### Substitution energy and change in volume per atom for a set of point defects in crystals that contain chlorine

Listed are 6 point defects in crystals that contain chlorine and their substitution energy and change in volume per atom. The calculations used PBE and were carried out in CP2K.

| crystal | crystal structure | defect | substitution energy (eV) | change in volume (%) |
|---|---|---|---|---|
| K2WCl6 | Fm-3m | Tl-doped, cell of 36 atoms | 1.93 | 0.34 |
| Zr2Ge2PCl | P4mm | N-doped, cell of 24 atoms | 1.68 | -1.99 |
| Cs2AgBiCl6 | Fm-3m | Si-doped, cell of 40 atoms | 1.34 | -2.39 |
| CsK3Cl4 | C2/m | Ba-doped, cell of 32 atoms | 0.74 | 1.30 |
| SrCl2 | Pnnm | Br-doped, cell of 24 atoms | 0.45 | 1.02 |
| Y2PCl3 | P4/mmm | Te-doped, cell of 24 atoms | -1.06 | 3.15 |

Tl-doped K2WCl6 has the highest substitution energy in the table, 1.93 eV. The lowest substitution energy belongs to Te-doped Y2PCl3, at -1.06 eV. In most pairs of crystals, the one with the higher substitution energy has the smaller change in volume per atom. Not every crystal fits. Tl-doped K2WCl6 has the higher substitution energy (1.93 eV, against 1.34 eV for Si-doped Cs2AgBiCl6) but the larger change in volume per atom (0.34 %, against -2.39 %). Defect energies are for neutral defects, with atoms exchanged with the pure elements.